Table of point defects in crystals that contain sodium with maximum gap near the Fermi level and maximum atomic spin moment

The table lists maximum gap near the Fermi level and maximum atomic spin moment for 9 point defects in crystals that contain sodium. I calculated all values with HSE06@PBE in GPAW. Before computing the values, I relaxed the structures with PBE.

<table>
<tr><th>crystal</th><th>crystal structure</th><th>defect</th><th>max. gap near the Fermi level (eV)</th><th>max. spin moment of an atom (μB)</th></tr>
<tr><td>NaYF4</td><td>R-3m</td><td>25% O</td><td>4.97</td><td>0.472</td></tr>
<tr><td>NaLiNb2O6</td><td>R3</td><td>Li interstitial, cell of 41 atoms</td><td>4.95</td><td>0.364</td></tr>
<tr><td>NaLi7O4</td><td>P-43m</td><td>Cd-doped, cell of 48 atoms</td><td>3.81</td><td>0.125</td></tr>
<tr><td>Cs2NaYF6</td><td>Fm-3m</td><td>8.33% S</td><td>3.54</td><td>0.449</td></tr>
<tr><td>Na2TaNbO6</td><td>R3</td><td>Ta interstitial, cell of 41 atoms</td><td>3.39</td><td>0.543</td></tr>
<tr><td>NaHO</td><td>P2_1/m</td><td>O interstitial, cell of 25 atoms</td><td>2.61</td><td>0.649</td></tr>
<tr><td>NaAgN2O4</td><td>Cm</td><td>12.5% C</td><td>2.33</td><td>0.177</td></tr>
<tr><td>NaMgBO3</td><td>C2/c</td><td>Ge-doped, cell of 36 atoms</td><td>2.04</td><td>0.187</td></tr>
<tr><td>NaBiCl2F2</td><td>P4mm</td><td>S-doped, cell of 24 atoms</td><td>1.87</td><td>0.405</td></tr>
</table>

The maximum atomic spin moment does not track the maximum gap near the Fermi level here, as far as I can see. Of all entries, the O interstitial in NaHO has the largest maximum atomic spin moment (0.649 μB) and Cd-doped NaLi7O4 the smallest (0.125 μB).